Summary of calculated band gaps in crystals that contain nitrogen

Here we summarize PW91 calculations in Quantum ESPRESSO 7.5 of the band gaps for 11 crystals that contain nitrogen. The structures used here come from an earlier relaxation with PBE. Unlike the other columns, the mean atomic mass is taken from the formula rather than calculated.

```
crystal     structure  mean atomic mass (u)  band gap (eV)
InAlN2         Pmn2_1                 42.45          0.969
Nb8Al2C3N3      P-3m1                 54.70          0.000
Si3N4          P6_3/m                 20.04          4.298
Si2Ge3SnN8         Pm                 36.06          1.957
SiGe3Sn2N8         Pm                 42.53          1.201
Hf3N2            R-3m                112.70          0.000
Sc2AlIn3N6         Cm                 45.45          1.140
Ta2W2C3N         Fmm2                 97.45          0.000
NbN         NiAs type                 53.46          0.000
Zr3Ge3N8         R-3m                 43.12          1.191
TiPtN2           R-3m                 67.74          0.000
```

The band gap and the mean atomic mass tend to move in opposite directions, so a larger band gap usually comes with a lower mean atomic mass. The trend does not hold for Zr3Ge3N8 and InAlN2. With 1.191 eV against 0.969 eV, Zr3Ge3N8 has the larger band gap, and still its mean atomic mass, at 43.12 u, is higher than that of InAlN2, at 42.45 u. Crystals that contain silicon, 3 in this table, average 2.485 eV in band gap, while the others average 0.412 eV.